For 11 crystals that contain germanium, the table gives the band gaps as calculated with LDA in PySCF. The geometries come from an earlier relaxation with r2SCAN+rVV10. Unlike the other columns, the mean atomic mass is fixed by the chemical formula.

| crystal | structure | band gap (eV) | mean atomic mass (u) |
|---|---|---|---|
| GeSb2Se4 | R3m | 0.20 | 90 |
| Ge4Te3Se | Pmc2_1 | 0.33 | 94 |
| GeSnTe2 | P4mm | 0.00 | 112 |
| GeH4 | C2/c | 1.13 | 15 |
| ScGeBi3S7 | P3m1 | 0.89 | 81 |
| GeSnO4 | P-3m1 | 1.77 | 43 |
| SiGe4C3 | Pmm2 | 0.23 | 44 |
| GeBi2Se4 | R3m | 0.33 | 115 |
| In3Ge2BiTe8 | Pm | 0.00 | 123 |
| GeSnS2 | P4mm | 0.24 | 64 |
| GaGe2SbTe5 | P3m1 | 0.00 | 108 |

Averaged over the 4 crystals that contain tellurium, the band gap is 0.08 eV. Averaged over the others, it is 0.68 eV. Crystals with a larger band gap mostly have a lower mean atomic mass. Compare GeBi2Se4 with GeSb2Se4: the band gap is 0.33 eV and 0.20 eV, so GeBi2Se4 has the larger band gap. The mean atomic mass of GeBi2Se4 (115 u) is nevertheless higher than that of GeSb2Se4 (90 u). Band gaps calculated with LDA are usually smaller than measured ones.